# Lattice parameter c and band gap for a set of crystals of space group P-42m

This table holds calculated values of the lattice parameter c and band gap for 6 crystals of space group P-42m, obtained with r2SCAN+rVV10 in VASP.

```json
[
  {"crystal": "Si5Ge2C", "c (Å)": 5.225, "band gap (eV)": 0.00},
  {"crystal": "In4AsPN2", "c (Å)": 5.458, "band gap (eV)": 0.00},
  {"crystal": "AlGaIn2As4", "c (Å)": 5.886, "band gap (eV)": 0.77},
  {"crystal": "AlGaIn2Sb4", "c (Å)": 6.351, "band gap (eV)": 0.43},
  {"crystal": "CrCu2Se4", "c (Å)": 5.405, "band gap (eV)": 0.15},
  {"crystal": "CrNi2Se4", "c (Å)": 5.272, "band gap (eV)": 0.00}
]
```

The lattice parameter c and the band gap largely go together: a larger lattice parameter c usually comes with a larger band gap. An exception is In4AsPN2: its lattice parameter c of 5.458 Å is larger than that of CrCu2Se4 (5.405 Å), while its band gap of 0.00 eV is smaller than that of CrCu2Se4 (0.15 eV). The mean band gap is 0.40 eV among the 3 crystals that contain indium and 0.05 eV among the others.